**Maximum atomic spin moment, change in volume per atom and distance to the site's neighbours calculated for point defects in crystals that contain tellurium**

The maximum atomic spin moment, change in volume per atom and distance to the site's neighbours of 9 point defects in crystals that contain tellurium, calculated at the r2SCAN level with the unnamed plane-wave code, are listed in the table.

```
crystal,crystal structure,defect,max. spin moment of an atom (μB),change in volume (%),mean distance to neighbours (Å)
Cd2TeSe,P-4m2,"V-doped, cell of 32 atoms",2.44,-0.9,2.649
Cs2MnTe2,C2/c,"Cu-doped, cell of 30 atoms",4.35,-0.8,2.677
HgTe,P3_221,"V-doped, cell of 24 atoms",2.70,-2.8,2.791
BeTe,zinc blende,"Ge-doped, cell of 54 atoms",0.40,-0.7,2.365
ZnTe,wurtzite,12.5% Fe,3.45,0.2,2.648
Na2Cu2TeO6,C2/m,"N-doped, cell of 44 atoms",0.65,0.4,1.928
GeTe,R3m,12.5% Fe,3.41,-3.8,2.920
PbTe,rock salt,"Mn-doped, cell of 32 atoms",4.67,-1.7,3.059
CuPb2TeO6,I4/m,"N-doped, cell of 50 atoms",0.69,1.3,1.993
```

Crystals with a larger distance to the site's neighbours tend to show a smaller change in volume per atom. This tendency is not followed by Cu-doped Cs2MnTe2 and V-doped Cd2TeSe. Although the distance to the site's neighbours of Cu-doped Cs2MnTe2 is larger (2.677 Å against 2.649 Å), its change in volume per atom of -0.8 % is larger than the -0.9 % of V-doped Cd2TeSe. With 3.059 Å, the distance to the site's neighbours of Mn-doped PbTe is the largest in the set. The smallest distance to the site's neighbours, 1.928 Å, is calculated for N-doped Na2Cu2TeO6.